### Calculated mean nearest-neighbour distance and lattice parameter b, crystals of space group Pm that contain nitrogen

The following table holds mean nearest-neighbour distance and lattice parameter b of 12 crystals of space group Pm that contain nitrogen, as computed with WC in SIESTA. Unlike the other columns, the mean atomic mass is read off the formula rather than computed.

```
crystal,mean nearest-neighbour distance (Å),mean atomic mass (u),b (Å)
Al2In2As3N,2.281,65.30,3.8632
ZrHfCN,2.268,73.93,3.2559
Ga3InAs2N2,2.146,62.73,3.6132
HfTi5C3N3,2.131,41.32,3.0566
Y6ZnSiN8,2.122,46.18,3.6985
ZnIn6SiN8,2.037,55.90,3.4074
ZnGa6SiN8,1.892,38.99,3.1528
Si3Pb3N8,1.876,58.42,3.1669
ZnAl6SiN8,1.853,22.96,3.0970
Zr3Si3N8,1.831,33.57,3.1624
Hf3Si3N8,1.824,52.27,3.1531
Ti3Si3N8,1.788,24.28,3.0478
```

For the mean nearest-neighbour distance, Al2In2As3N leads the table with 2.281 Å, and Ti3Si3N8 comes last with 1.788 Å. We see a general tendency for a larger mean nearest-neighbour distance to go with a higher mean atomic mass. Not every pair follows the pattern. For HfTi5C3N3 and Si3Pb3N8, the mean nearest-neighbour distances are 2.131 Å and 1.876 Å, so HfTi5C3N3 has the larger mean nearest-neighbour distance, yet the mean atomic masses are 41.32 u and 58.42 u, and the mean atomic mass of HfTi5C3N3 is the lower one.